# Change in volume per atom and distance to the site's neighbours of point defects in crystals that contain magnesium, calculated values

I computed the change in volume per atom and distance to the site's neighbours for 13 point defects in crystals that contain magnesium with SevenNet-0, using SevenNet, and collect the results in the following table.

```
crystal,crystal structure,defect,change in volume (%),mean distance to neighbours (Å)
MgGeN2,R3m,"O-doped, cell of 64 atoms",0.174,1.84
MgZnCd2S4,P3m1,"B-doped, cell of 32 atoms",0.905,1.98
MgRh2O4,spinel,"Cu-doped, cell of 56 atoms",-0.111,2.05
Mg2GeO4,spinel,"S-doped, cell of 56 atoms",2.092,2.07
MgTiN2,Pnma,"O-doped, cell of 32 atoms",-0.488,2.13
Mg5ZnO6,C2/m,20% Cu,0.536,2.15
Mg2Zn3O5,R-3m,11.1% Cu,-0.128,2.19
Mg2ZnCdO4,Cm,"La-doped, cell of 32 atoms",4.500,2.29
MgZnTe2,P3m1,16.7% As,-2.158,2.60
MgNi,CsCl type,"Pt-doped, cell of 32 atoms",1.117,2.70
MgZn2HgS4,P3m1,"Cl-doped, cell of 32 atoms",0.743,2.72
Mg4CdTe4Se,R-3m,"As-doped, cell of 30 atoms",-1.264,2.78
Mg2ZnCdTe4,Cm,25% In,1.546,2.91
```

In this table I find no clear relation between the distance to the site's neighbours and the change in volume per atom. Among these crystals, the change in volume per atom of La-doped Mg2ZnCdO4 is largest, at 4.500 %, while that of MgZnTe2 with 16.7% As is smallest, at -2.158 %. Averaged over the 3 crystals that contain tellurium, the change in volume per atom is -0.625 %. The remaining crystals average 0.934 %.